### Crystals of space group C2/m that contain oxygen: minimum direct gaps

CP2K calculations with LDA supplied the minimum direct gaps of the 12 crystals of space group C2/m that contain oxygen tabulated below. The geometries used here come from an earlier relaxation with PBEsol. The column of mean atomic masses is taken from the formulas and not from the calculations.

| crystal | mean atomic mass (u) | minimum direct gap (eV) |
|---|---|---|
| GeSn3O8 | 46.4 | 0.66 |
| ScIn2Cu3O6 | 46.8 | 1.04 |
| ScAlCu2O4 | 32.9 | 2.01 |
| MgGeO3 | 29.0 | 2.37 |
| La2YCu3O6 | 54.4 | 2.57 |
| NaSc2AgO4 | 35.6 | 2.82 |
| ScInO3 | 41.6 | 2.87 |
| Al2Ga2SiO8 | 26.9 | 3.28 |
| ZrTiO4 | 33.8 | 3.30 |
| Mg4ZnO5 | 24.3 | 3.71 |
| ScAlO3 | 24.0 | 4.28 |
| Al2O3 | 20.4 | 4.78 |

Al2O3 shows the largest minimum direct gap in the table (4.78 eV), while GeSn3O8 shows the smallest (0.66 eV). Crystals with a larger minimum direct gap tend to have a lower mean atomic mass. Compared with ScAlCu2O4, ScInO3 has a larger minimum direct gap, 2.87 eV against 2.01 eV. Even so, its mean atomic mass of 41.6 u is higher than that of ScAlCu2O4, 32.9 u.